The table lists density and lattice parameter a for 9 crystals of the Cu3Au type that contain nitrogen, calculated with PBE in VASP 6.6.1. The mean atomic mass is not a calculated result. It follows from the formula.

```
crystal  mean atomic mass (u)  density (g/cm³)  a (Å)
W3N                     141.4             16.2  3.871
Ta3N                    139.2             14.7  3.973
Rh3N                     80.7             10.4  3.718
Ru3N                     79.3             10.4  3.703
Mo3N                     75.5              9.1  3.804
Zr3N                     71.9              6.9  4.104
Ge3N                     58.0              6.1  3.974
Y3N                      70.2              5.4  4.424
P3N                      26.7              3.5  3.693
```

- Y3N has the largest lattice parameter a in the table, 4.424 Å, and P3N the smallest, 3.693 Å.
- Here the lattice parameter a says little about the density.
- Ru3N and P3N have nearly the same lattice parameter a, 3.703 Å and 3.693 Å, but their density differs clearly: 10.4 g/cm³ against 3.5 g/cm³.